**Band gap, lattice parameter b and lattice parameter a for a set of crystals of space group P1 that contain nitrogen**

The table below lists the band gap, lattice parameter b and lattice parameter a of 11 crystals of space group P1 that contain nitrogen. I calculated all values with LDA in CP2K.

```
crystal        band gap (eV)  b (Å)   a (Å)
Si3GeN4O2               4.92   5.24  4.8732
SiGe3N4O2               3.81   5.36  4.9913
Mg3ZnSi2Ge2N8           3.41   5.32  5.0547
MgZn3Si2Ge2N8           3.20   5.30  5.0598
ZrSi2GeN4O2             3.29   5.47  5.0851
Al3Ga2InN6              2.53   5.50  5.1512
ScAlGa2In2N6            1.93   5.73  5.3245
YScIn2N4                0.94   6.56  5.6394
YAlIn2N4                1.10   5.92  5.8959
ScAl6Ga4InN12           2.85   6.02  6.0179
Al10GaInP6N6            0.00   6.91  6.6081
```

The band gap ranges from 0.00 eV for Al10GaInP6N6 up to 4.92 eV for Si3GeN4O2. A larger band gap tends to come with a smaller lattice parameter a here, although the pattern is not strict. Not every pair fits. The lattice parameter a of ScAl6Ga4InN12 is larger than that of ScAlGa2In2N6 (6.0179 Å against 5.3245 Å), although the band gap of ScAl6Ga4InN12 is larger (2.85 eV against 1.93 eV). The 6 crystals that contain indium have a mean band gap of 1.56 eV. For the others the mean is 3.73 eV.